Table of crystals of two elements with minimum optical phonon frequency and density

The numbers below are calculated, not measured: minimum optical phonon frequency and density for 14 crystals of two elements, obtained with rev-vdW-DF2 in CP2K 2026.2.

```
crystal   structure  min. optical phonon at Γ (cm⁻¹)  density (g/cm³)
SiO2         I4/mcm                           256.25            2.611
ZrO2       I4_1/amd                           150.73            4.726
BaSn5        P6/mmm                            30.95            6.421
TaRh3    Cu3Au type                           121.12           13.940
HfCl4          P2/c                            38.39            3.998
HfRh3    Cu3Au type                           130.95           13.330
IrO2         rutile                           182.89           11.604
K3Bi          Fm-3m                            57.23            3.332
Bi2Se3         R-3m                            42.88            7.319
LaGa2        P6/mmm                           −54.85            6.449
SnS2      CdI2 type                           185.94            4.365
ZnPt3    Cu3Au type                           107.58           18.001
CoGe          P2_13                           132.64            8.700
WS2          P6_3mc                            24.88            7.692
```

If you compare the density column with the minimum optical phonon frequency column, there is no clear pattern between them in this set. In this set, SiO2 has the highest minimum optical phonon frequency, 256.25 cm⁻¹, and LaGa2 the lowest, −54.85 cm⁻¹. Averaged over the 3 crystals that contain oxygen, the minimum optical phonon frequency comes to 196.62 cm⁻¹, compared with 74.34 cm⁻¹ for the remaining ones. Keep in mind that a negative value among these phonon frequencies marks an imaginary frequency. When one shows up, the structure is not stable in this form.